Calculated volume per atom and Debye temperature for crystals of two elements

For 11 crystals of two elements, we calculated the volume per atom and Debye temperature with HSE06, running the unnamed code. Here is what came out. The mean atomic mass needs no calculation, since the formula fixes it.

| crystal | volume per atom (Å³) | mean atomic mass (u) | elastic Debye temperature (K) |
|---|---|---|---|
| BaS (rock salt) | 32.90 | 85 | 254 |
| CeO2 (fluorite) | 13.08 | 57 | 478 |
| PtSb (NiAs type) | 20.61 | 158 | 188 |
| CdS (zinc blende) | 25.49 | 72 | 228 |
| TaN (rock salt) | 10.51 | 97 | 446 |
| CoGe2 (fluorite) | 14.44 | 68 | 265 |
| CoSi2 (fluorite) | 12.38 | 38 | 539 |
| YS (rock salt) | 20.83 | 60 | 366 |
| LaS (rock salt) | 25.11 | 85 | 311 |
| ZnS (rock salt) | 16.37 | 49 | 426 |
| HfN (rock salt) | 11.55 | 96 | 516 |

As a rough rule here, the higher the Debye temperature, the smaller the volume per atom. The trend does not hold for BaS compared with PtSb. With 254 K against 188 K, BaS has the higher Debye temperature, but its volume per atom of 32.90 Å³ is larger than that of PtSb, which is 20.61 Å³.